### Calculated formation energy and density of crystals of space group Cm that contain germanium

We calculated the formation energy and density of 14 crystals of space group Cm that contain germanium with r2SCAN, using the unnamed plane-wave code, and collect the results here.

```json
[
  {"crystal": "TaW3Si4Ge4", "formation energy (eV/atom)": -0.1195, "density (g/cm³)": 10.85},
  {"crystal": "VW2Si3Ge3", "formation energy (eV/atom)": -0.1222, "density (g/cm³)": 9.50},
  {"crystal": "Ge2Pb3C", "formation energy (eV/atom)": 0.7135, "density (g/cm³)": 7.92},
  {"crystal": "Cu2GeTe3", "formation energy (eV/atom)": -0.0715, "density (g/cm³)": 5.97},
  {"crystal": "Cu4SiGeTe6", "formation energy (eV/atom)": -0.1147, "density (g/cm³)": 5.87},
  {"crystal": "Cu2GeSe3", "formation energy (eV/atom)": -0.2291, "density (g/cm³)": 5.54},
  {"crystal": "Si3Ge4SnPbC", "formation energy (eV/atom)": 0.3142, "density (g/cm³)": 5.48},
  {"crystal": "Si2Ge3Pb", "formation energy (eV/atom)": 0.1551, "density (g/cm³)": 5.48},
  {"crystal": "Zr4Si7Ge", "formation energy (eV/atom)": -0.6508, "density (g/cm³)": 5.18},
  {"crystal": "Cu2GeS3", "formation energy (eV/atom)": -0.3393, "density (g/cm³)": 4.42},
  {"crystal": "Si4GeSn3", "formation energy (eV/atom)": 0.1127, "density (g/cm³)": 4.40},
  {"crystal": "Si5GeSn2", "formation energy (eV/atom)": 0.1272, "density (g/cm³)": 3.94},
  {"crystal": "Si3Ge2C", "formation energy (eV/atom)": 0.2300, "density (g/cm³)": 3.91},
  {"crystal": "Si5GeSnC", "formation energy (eV/atom)": 0.2867, "density (g/cm³)": 3.74}
]
```

Across the table, the formation energy does not follow the density in any obvious way. Along Cu2GeS3 -0.3393 eV/atom, Cu2GeSe3 -0.2291 eV/atom, Cu2GeTe3 -0.0715 eV/atom, where one element moves down its group and the rest stays the same, the formation energy goes up at every step.